Calculated gap between filled and empty levels and maximum atomic spin moment for point defects in crystals that contain oxygen

For 12 point defects in crystals that contain oxygen, the gap between filled and empty levels and maximum atomic spin moment given below were calculated with PBEsol using GPAW 26.7.0. Each crystal structure had been relaxed with PBE beforehand.

```
crystal     crystal structure                               defect  gap between filled and empty levels (eV)  max. spin moment of an atom (μB)
Hf2SiGeO8                 I-4                              12.5% N                                      0.88                               0.3
AlInO3                    R32         In vacancy, cell of 39 atoms                                      0.02                               0.3
BaBe3O4                 P-62c           Cl-doped, cell of 64 atoms                                      0.51                               0.0
Cs2SrV4O12             P4/mmm                              4.17% F                                      0.15                               0.4
Mg2TiO4                  Imma  Mg-on-Ti antisite, cell of 28 atoms                                      0.00                               0.2
Al3InO6                    R3                              16.7% N                                      0.19                               0.3
CO2                  P4_12_12          C vacancy, cell of 23 atoms                                      0.00                               0.5
GeSnO4                 I4_1/a                               25% In                                      0.00                               0.1
Zr3GeO8                 I-42m                              8.33% V                                      0.16                               0.9
MgZnW2O8                   P2           Cl-doped, cell of 24 atoms                                      0.43                               0.6
ZrHfO4                  P-4m2         Hf vacancy, cell of 23 atoms                                      0.05                               0.4
Si2GeO6                    C2           Bi-doped, cell of 36 atoms                                      0.44                               0.1
```

Sorting the crystals by gap between filled and empty levels gives no clear pattern in their maximum atomic spin moment.